Using Quantum ESPRESSO with PBE, we computed the work function and maximum atomic spin moment for a set of 8 films with (010) faces that contain oxygen, listed in the table that follows.

| crystal | crystal structure | film | work function (eV) | max. spin moment of an atom (μB) |
|---|---|---|---|---|
| TiCrO4(010) | Cmmm | 6.5 Å | 6.0 | 1.66 |
| MgCu2O3(010) | Pmmn | 19.0 Å | 5.4 | 0.31 |
| TiTaO4(010) | Cmmm | 6.8 Å | 4.0 | 0.55 |
| TaVO4(010) | Cmmm | 13.5 Å | 4.9 | 1.45 |
| HfVO4(010) | Cmmm | 13.3 Å | 5.1 | 0.88 |
| TiVO4(010) | Pmn2_1 | 7.4 Å | 4.8 | 0.79 |
| TiRuO4(010) | Cmmm | 13.3 Å | 5.9 | 0.95 |
| NaLaNi2O4(010) | Amm2 | 3.6 Å | 2.6 | 0.17 |

There is a general tendency for a larger work function to come with a larger maximum atomic spin moment, with some exceptions. An exception to this trend shows up with TaVO4(010) and MgCu2O3(010). Although TaVO4(010) has the larger maximum atomic spin moment of the two (1.45 μB against 0.31 μB), its work function is smaller, at 4.9 eV against 5.4 eV. Among these crystals, TiCrO4(010) has the largest maximum atomic spin moment, at 1.66 μB, while NaLaNi2O4(010) has the smallest maximum atomic spin moment, at 0.17 μB.